Calculated ionisation energy, band gap and electron affinity of films that contain magnesium

Calculated values of ionisation energy, band gap and electron affinity are reported here for 11 films that contain magnesium. They were obtained with GPAW 26.7.0 at the PBEsol level.

```
crystal,crystal structure,film,ionisation energy (eV),band gap (eV),electron affinity (eV)
MgSiP2(110),I-42d,8.1 Å,5.40,1.06,4.3
MgWO4(110),I4_1/amd,4.8 Å,7.39,3.57,3.8
MgTiBi2O6(11-20),R-3,8.5 Å,5.63,1.59,4.0
SrMg2Bi2(11-20),P-3m1,7.2 Å,4.18,0.49,3.7
MgSiN2(11-20),P3m1,7.7 Å,4.82,1.74,3.1
MgHgSe2(11-20),R3m,6.4 Å,5.63,1.44,4.2
MgCdSe2(110),I-42d,8.5 Å,6.06,2.03,4.0
MgCd3S4(010),P2_1/m,3.8 Å,5.49,1.22,4.3
Mg3ZnO4(010),C2/m,4.5 Å,4.32,0.69,3.6
MgTa2O6(001),P4_2/mnm,9.2 Å,7.59,2.59,5.0
MgZn4S5(100),I-4,8.6 Å,6.03,1.70,4.3
```

The values of ionisation energy span the interval between 4.18 eV, for SrMg2Bi2(11-20), and 7.59 eV, for MgTa2O6(001). Crystals with a larger band gap generally also have a higher ionisation energy, although the trend is not without exceptions. The trend does not hold for MgSiN2(11-20) and MgHgSe2(11-20). The band gap is larger for MgSiN2(11-20) (1.74 eV) than for MgHgSe2(11-20) (1.44 eV), but the ionisation energy of MgSiN2(11-20), 4.82 eV, is lower than the 5.63 eV of MgHgSe2(11-20).